Calculated values of Debye temperature and Poisson's ratio for crystals that contain magnesium

The table lists the Debye temperature and Poisson's ratio of 19 crystals that contain magnesium, calculated with PBEsol in VASP 6.6.1. No calculation enters the mean atomic mass, which is fixed by the chemical formula. Calculations of this kind do not show whether all of these crystals can be made, and some exist only on paper.

| crystal | mean atomic mass (u) | elastic Debye temperature (K) | Poisson's ratio |
|---|---|---|---|
| MgHf2B6 (R-3m) | 49.6 | 766.04 | 0.1420 |
| Ba2Mg4BiAs3 (Cm) | 80.6 | 275.02 | 0.2207 |
| SrMg2InSn (I4mm) | 74.0 | 271.87 | 0.2250 |
| K4Mg4Sb3P (I4mm) | 54.2 | 243.55 | 0.2329 |
| MgGeO3 (C2/m) | 29.0 | 598.93 | 0.2650 |
| MgGeN2 (R3m) | 31.2 | 583.52 | 0.2847 |
| MgCdSnS3 (P3m1) | 58.6 | 322.33 | 0.3041 |
| Ba2MgS3 (P-3m1) | 65.9 | 260.82 | 0.3137 |
| LaMg2Ag (Heusler) | 73.8 | 216.99 | 0.3365 |
| Mg2AlCuSe4 (I-42m) | 56.9 | 258.19 | 0.3491 |
| MgHg2Te3 (I-4m2) | 134.7 | 144.81 | 0.3534 |
| Mg2ZnHgS4 (I-42m) | 55.4 | 265.37 | 0.3536 |
| MgZnO2 (Pmc2_1) | 30.4 | 464.97 | 0.3548 |
| MgZnHgS3 (P3m1) | 64.4 | 242.08 | 0.3595 |
| Mg6SeS5 (P31m) | 32.1 | 321.60 | 0.3614 |
| Mg3TeSe2 (Cmc2_1) | 59.7 | 213.91 | 0.3627 |
| Mg3CdTeS3 (P3m1) | 51.1 | 244.11 | 0.3641 |
| MgHgS2 (P3m1) | 72.3 | 209.02 | 0.3741 |
| MgZnCd2O4 (P3m1) | 47.3 | 303.69 | 0.3902 |

The Debye temperature spans from 144.81 K for MgHg2Te3 to 766.04 K for MgHf2B6. Where the mean atomic mass is higher, the Debye temperature is usually lower. The trend does not hold for Ba2Mg4BiAs3 and K4Mg4Sb3P. Although the mean atomic mass of Ba2Mg4BiAs3 is higher (80.6 u compared with 54.2 u), its Debye temperature is higher, at 275.02 K against 243.55 K. Averaged over the 3 crystals that contain oxygen, the Debye temperature is 455.86 K, against 302.45 K for the other crystals.